## A table of refractive index and minimum direct gap for crystals that contain oxygen

For 11 crystals that contain oxygen we calculated the refractive index and minimum direct gap with PBE, using the unnamed code, and the results are collected in the table below. Before the calculations, the structures were relaxed with a different method, PBEsol.

| crystal | long-wavelength refractive index | minimum direct gap (eV) |
|---|---|---|
| Na2SO4 (Fddd) | 1.50 | 5.23 |
| Na2CO3 (C2/m) | 1.54 | 4.14 |
| Li2SO4 (Fddd) | 1.59 | 6.30 |
| TiSi2O6 (C2) | 1.69 | 4.37 |
| Li2PNO2 (Cmc2_1) | 1.73 | 5.93 |
| Na6S5O (P31m) | 1.91 | 1.31 |
| Si3GeO8 (C2/m) | 1.91 | 3.90 |
| MgSnO3 (R-3) | 1.97 | 3.01 |
| ZrO2 (I4_1/amd) | 2.10 | 4.18 |
| MgTiO3 (R-3) | 2.17 | 3.66 |
| TiO2 (I4_1/amd) | 2.57 | 2.48 |

Li2SO4 stands out with the largest minimum direct gap, 6.30 eV, whereas the smallest value, 1.31 eV, is found for Na6S5O. The minimum direct gap tends to run against the refractive index, being smaller for most crystals whose refractive index is higher. A counterexample is Li2PNO2, whose refractive index (1.73) is higher than that of Na2CO3 (1.54) but whose minimum direct gap (5.93 eV) is larger than the value for Na2CO3 (4.14 eV).